**Data memo: Debye temperature, linear thermal expansion coefficient at 300 K, density and mean nearest-neighbour distance of crystals that contain boron**

The table lists the Debye temperature, linear thermal expansion coefficient at 300 K, density and mean nearest-neighbour distance of 9 crystals that contain boron, calculated with PET-OMAD-S in UPET.

| crystal | structure | elastic Debye temperature (K) | linear thermal expansion at 300 K (×10⁻⁶/K) | density (g/cm³) | mean nearest-neighbour distance (Å) |
|---|---|---|---|---|---|
| ZrV2B6 | R-3m | 990 | 5.83 | 5.6 | 1.9429 |
| HfTiB4 | Pmmm | 815 | 5.22 | 8.2 | 1.9766 |
| TiTa2B6 | R-3m | 737 | 6.81 | 10.0 | 1.9682 |
| BPO4 | I-4 | 691 | 3.54 | 2.7 | 1.4781 |
| YHf2B6 | R-3m | 689 | 6.14 | 9.1 | 2.0590 |
| Hf3TaB8 | P6/mmm | 648 | 6.62 | 11.7 | 2.0169 |
| FeW2B2 | Immm | 548 | 5.93 | 14.6 | 2.1017 |
| Ti3PbB | Pm-3m | 398 | 6.02 | 7.5 | 2.3354 |
| Sc3TlB | Pm-3m | 352 | 8.93 | 5.9 | 2.5053 |

The Debye temperature is highest for ZrV2B6, at 990 K, and lowest for Sc3TlB, at 352 K. As a rule, the mean nearest-neighbour distance is smaller for the crystals whose Debye temperature is higher. HfTiB4 departs from the tendency relative to BPO4: a higher Debye temperature (815 K against 691 K) with a larger mean nearest-neighbour distance (1.9766 Å against 1.4781 Å). The Debye temperature of BPO4, 691 K, is close to that of YHf2B6, 689 K. Their mean nearest-neighbour distances differ clearly: 1.4781 Å against 2.0590 Å.